**Comparing bulk modulus, minimum optical phonon frequency, transverse speed of sound and Young's modulus across crystals of space group P3m1**

For 11 crystals of space group P3m1, we worked out the bulk modulus, minimum optical phonon frequency, transverse speed of sound and Young's modulus. The method was PET-MAD-S 1.6, and the program was UPET 0.3.1. The table shows the values.

| crystal | bulk modulus (GPa) | min. optical phonon at Γ (cm⁻¹) | transverse speed of sound (km/s) | Young's modulus (GPa) |
|---|---|---|---|---|
| GeSn2Pb3 | 38.8 | 22.33 | 1.48 | 41.1 |
| MgCu3Se2S2 | 73.5 | 43.31 | 1.95 | 48.4 |
| AlGa3Bi2As2 | 52.2 | 32.53 | 2.23 | 76.4 |
| Al2In4As3N3 | 87.9 | 30.45 | 2.36 | 82.3 |
| Ti2AlPt | 128.9 | 87.89 | 1.90 | 82.7 |
| Si3Ge2PbC2 | 88.3 | 49.89 | 2.90 | 116.8 |
| Ga2InAsN2 | 111.7 | 73.53 | 2.84 | 128.7 |
| Al2CuPt | 123.7 | 88.19 | 2.34 | 130.0 |
| Ti2AlRu | 124.8 | 107.02 | 2.99 | 137.5 |
| Al2PN | 122.8 | 170.29 | 4.94 | 171.2 |
| Nb3Al2WC2 | 187.4 | 76.08 | 4.00 | 309.9 |

Of all the crystals, Al2PN has the highest transverse speed of sound (4.94 km/s). GeSn2Pb3 has the lowest transverse speed of sound (1.48 km/s). The transverse speed of sound and the Young's modulus tend to rise together. A crystal with a higher transverse speed of sound usually has a higher Young's modulus too. The trend does not hold for AlGa3Bi2As2 and Ti2AlPt. AlGa3Bi2As2 has a transverse speed of sound of 2.23 km/s and Ti2AlPt one of 1.90 km/s. Still, the Young's modulus of AlGa3Bi2As2 is lower: 76.4 GPa against 82.7 GPa. The same happens with Si3Ge2PbC2 and Al2CuPt. Si3Ge2PbC2 has a higher transverse speed of sound than Al2CuPt, 2.90 km/s compared with 2.34 km/s. Its Young's modulus is lower, though: 116.8 GPa compared with 130.0 GPa.